**Computed values for crystals of space group C2/m that contain oxygen: band gaps**

Calculations with rev-vdW-DF2, performed in VASP, provide the band gaps of 10 crystals of space group C2/m that contain oxygen, which are shown in the table. All structures had first been relaxed using PBEsol, and these calculations start from the relaxed geometries. While the other quantities were calculated, the mean atomic mass is obtained simply from the formula.

```json
[
  {"crystal": "HfSiO4", "mean atomic mass (u)": 45, "band gap (eV)": 4.833},
  {"crystal": "Bi8Te3SeO8", "mean atomic mass (u)": 113, "band gap (eV)": 0.000},
  {"crystal": "Bi8TeSe3O8", "mean atomic mass (u)": 108, "band gap (eV)": 0.263},
  {"crystal": "LiCrO2", "mean atomic mass (u)": 23, "band gap (eV)": 1.179},
  {"crystal": "Sr4RhSbO8", "mean atomic mass (u)": 50, "band gap (eV)": 0.000},
  {"crystal": "Sr4IrSbO8", "mean atomic mass (u)": 57, "band gap (eV)": 0.000},
  {"crystal": "Li2Nb4O11", "mean atomic mass (u)": 33, "band gap (eV)": 2.713},
  {"crystal": "CrAuO2", "mean atomic mass (u)": 70, "band gap (eV)": 0.596},
  {"crystal": "ZrSiO4", "mean atomic mass (u)": 31, "band gap (eV)": 4.386},
  {"crystal": "HfTiO4", "mean atomic mass (u)": 48, "band gap (eV)": 2.759}
]
```

A larger band gap usually goes together with a lower mean atomic mass in this table. A case that does not fit is that of HfSiO4 and LiCrO2. The band gap is 4.833 eV for HfSiO4 and 1.179 eV for LiCrO2, and the mean atomic mass is 45 u and 23 u, so the crystal with the larger band gap here has the higher mean atomic mass.